### Table of ionisation energy, band gap and electron affinity for films with (10-10) faces

The following table covers 10 films with (10-10) faces and gives their ionisation energy, band gap and electron affinity as calculated with r2SCAN in VASP 6.6.1. Before these runs, PBE relaxes each crystal structure.

| crystal | crystal structure | film | ionisation energy (eV) | band gap (eV) | electron affinity (eV) |
|---|---|---|---|---|---|
| BN(10-10) | wurtzite | 19.9 Å | 6.6 | 4.334 | 2.290 |
| SiC(10-10) | wurtzite | 8.0 Å, H-capped | 5.2 | 3.389 | 1.782 |
| AlN(10-10) | wurtzite | 13.6 Å | 5.9 | 3.134 | 2.718 |
| MgTe(10-10) | wurtzite | 16.0 Å | 6.1 | 2.977 | 3.129 |
| K2PtF6(10-10) | P-3m1 | 20.4 Å | 6.3 | 2.904 | 3.378 |
| C(10-10) | P6_3/mmc | 13.1 Å, H-capped | 2.9 | 2.437 | 0.498 |
| AlP(10-10) | wurtzite | 10.1 Å | 6.0 | 2.170 | 3.789 |
| GaN(10-10) | wurtzite | 11.2 Å | 5.9 | 1.813 | 4.082 |
| CdTe(10-10) | wurtzite | 16.2 Å | 5.6 | 1.481 | 4.090 |
| CdSe(10-10) | wurtzite | 15.2 Å | 6.0 | 1.385 | 4.606 |

Crystals with a larger electron affinity mostly have a smaller band gap. AlN(10-10) and C(10-10) go the other way. AlN(10-10) has the larger electron affinity, 2.718 eV against 0.498 eV, and still its band gap is larger, 3.134 eV against 2.437 eV. CdSe(10-10) has the largest electron affinity in the table, at 4.606 eV, and C(10-10) the smallest, at 0.498 eV.